# Crystals that contain germanium with their calculated densities of states near the Fermi level

Listed are 13 crystals that contain germanium and their densities of states near the Fermi level. The calculations used optB88-vdW and were carried out in VASP. Relaxation of the structures was done earlier, using PBEsol. The mean atomic mass is not a calculated result. It follows from the chemical formula.

```
crystal      structure  mean atomic mass (u)  DOS within 0.2 eV of the Fermi level (states/eV per atom)
NiRu2SiGe2        P3m1                 72.36                                                        1.0
LaFe2Ge2        I4/mmm                 79.17                                                        0.8
Mn2SiGe           P2_1                 52.65                                                        0.7
TiNiSiGe            Pm                 51.82                                                        0.6
PtGe2Se3          Immm                 96.21                                                        0.4
CuIrGe2           Pnnm                100.26                                                        0.4
HfTiSi3Ge           C2                 63.87                                                        0.3
NiGe              Pnma                 65.66                                                        0.3
Y2Al2SiGe         Amm2                 55.42                                                        0.3
NiPtSiGe          P4mm                 88.62                                                        0.3
Ni3RuSi2Ge2         Pm                 59.82                                                        0.2
PtGe4             Ccce                 97.12                                                        0.2
Ge2BC2          I4/mmm                 36.02                                                        0.1
```

No clear trend links the densities of states near the Fermi level to the mean atomic masses in these data. The density of states near the Fermi level ranges from 0.1 states/eV per atom for Ge2BC2 to 1.0 states/eV per atom for NiRu2SiGe2.